In the following table, 13 crystals of space group I4/mmm that contain nitrogen are compared by their minimum direct gap and minimum optical phonon frequency, as calculated with r2SCAN in the unnamed plane-wave code.

| crystal | minimum direct gap (eV) | min. optical phonon at Γ (cm⁻¹) |
|---|---|---|
| YSc4N5 | 0.42 | 111.6 |
| Sc4AlN5 | 0.46 | -113.2 |
| Sc4GaN5 | 0.55 | -85.2 |
| Sc4InN5 | 0.61 | 116.6 |
| Sc3Ga2N5 | 0.84 | -29.6 |
| Sc3InN4 | 1.10 | 175.9 |
| Lu3InN4 | 1.14 | 119.3 |
| YAl4N5 | 1.16 | -184.8 |
| Y3InN4 | 1.34 | 116.4 |
| Ca2ZnN2 | 1.36 | 162.7 |
| Th2TeN2 | 2.04 | 60.7 |
| Th2SeN2 | 2.28 | 51.9 |
| Th2SN2 | 2.37 | 40.8 |

The highest minimum optical phonon frequency belongs to Sc3InN4 (175.9 cm⁻¹), the lowest to YAl4N5 (-184.8 cm⁻¹). For the crystals listed, the minimum direct gap varies without any clear dependence on the minimum optical phonon frequency. Taken as a group, the 4 crystals that contain indium average 132.1 cm⁻¹ in minimum optical phonon frequency. The others average 1.7 cm⁻¹.

Negative entries in the phonon frequency table represent imaginary frequencies. Such frequencies show that the structure is unstable in the form given.